Using r2SCAN in VASP, we computed the mean nearest-neighbour distance and minimum direct gap of 9 crystals that contain bromine. The table summarizes what came out. The mean atomic mass is listed for reference only. It is taken from the formula and was not calculated.

```
crystal	mean nearest-neighbour distance (Å)	minimum direct gap (eV)	mean atomic mass (u)
TlBr (Cmcm)	3.14	2.54	142
CsSnIBr2 (Amm2)	3.18	0.42	108
SrPbPBr (Pmm2)	2.82	1.38	101
CsSrBr3 (Pnma)	3.15	5.06	92
Cs2NaYBr6 (Fm-3m)	3.04	4.74	86
RbBr (rock salt)	3.46	4.89	83
Rb6Br5Cl (C2/m)	3.52	4.94	79
Na2YAgBr6 (Fm-3m)	3.00	3.64	72
SrBrF (P4/nmm)	2.75	5.83	62
```

The minimum direct gap spans a range from 0.42 eV for CsSnIBr2 up to 5.83 eV for SrBrF. Sorting by mean atomic mass and by minimum direct gap gives broadly opposite orders, since crystals with a higher mean atomic mass tend to have a smaller minimum direct gap. CsSrBr3 and Na2YAgBr6 go against this tendency. The mean atomic mass of CsSrBr3 (92 u) is higher than that of Na2YAgBr6 (72 u), yet its minimum direct gap (5.06 eV) is larger than the minimum direct gap of Na2YAgBr6 (3.64 eV).